**Crystals of space group P2_1 that contain silicon and their calculated density and lattice parameter a**

This entry collects the density and lattice parameter a of 10 crystals of space group P2_1 that contain silicon. The values are results of PBE calculations performed with CP2K.

```
crystal   density (g/cm³)  a (Å)
SiGeN2O             3.652   5.41
Ni4Si3Ge            6.408   5.29
Ru2SiGe             8.909   4.82
CoPdSi2             7.289   4.64
CoIrSi2            10.371   4.60
CoPtSi2            10.007   4.58
SiAsPO7             3.911   4.46
CoNiSi2             6.472   4.46
FeCoSi2             6.436   4.45
Co3NiSi4            6.575   4.44
```

The largest lattice parameter a in the table belongs to SiGeN2O (5.41 Å). The smallest is that of Co3NiSi4 (4.44 Å). Within this set of crystals, the lattice parameter a shows no evident dependence on the density. Replacing one element by the next heavier member of its group does not alter the lattice parameter a in a consistent direction, as CoNiSi2 4.46 Å, CoPdSi2 4.64 Å, CoPtSi2 4.58 Å shows.